Calculated minimum direct gap and volume per atom are given for 14 crystals of space group R-3m, using PBE as implemented in VASP 6.6.1.

```json
[
  {"crystal": "B6P", "minimum direct gap (eV)": 2.51, "volume per atom (Å³)": 8.78},
  {"crystal": "V3Al3N8", "minimum direct gap (eV)": 0.42, "volume per atom (Å³)": 9.83},
  {"crystal": "YScAl2N4", "minimum direct gap (eV)": 1.60, "volume per atom (Å³)": 10.77},
  {"crystal": "LuAgO2", "minimum direct gap (eV)": 1.52, "volume per atom (Å³)": 14.24},
  {"crystal": "SrCaO2", "minimum direct gap (eV)": 3.61, "volume per atom (Å³)": 15.86},
  {"crystal": "KPd2O3", "minimum direct gap (eV)": 0.54, "volume per atom (Å³)": 17.24},
  {"crystal": "NaLiBi2F12", "minimum direct gap (eV)": 2.53, "volume per atom (Å³)": 18.81},
  {"crystal": "CaPbS2", "minimum direct gap (eV)": 1.75, "volume per atom (Å³)": 25.25},
  {"crystal": "Mg7Te6Se", "minimum direct gap (eV)": 1.05, "volume per atom (Å³)": 25.78},
  {"crystal": "BaPbCl2F2", "minimum direct gap (eV)": 3.57, "volume per atom (Å³)": 26.96},
  {"crystal": "Pb5Se3S2", "minimum direct gap (eV)": 0.44, "volume per atom (Å³)": 28.82},
  {"crystal": "K5BrCl4", "minimum direct gap (eV)": 4.50, "volume per atom (Å³)": 33.49},
  {"crystal": "Pb4Te3Se", "minimum direct gap (eV)": 0.74, "volume per atom (Å³)": 34.00},
  {"crystal": "TlBiTe2", "minimum direct gap (eV)": 0.46, "volume per atom (Å³)": 36.26}
]
```

Across the set, minimum direct gap spans 0.42 eV (V3Al3N8) to 4.50 eV (K5BrCl4). Across these crystals, volume per atom does not follow minimum direct gap in any evident way.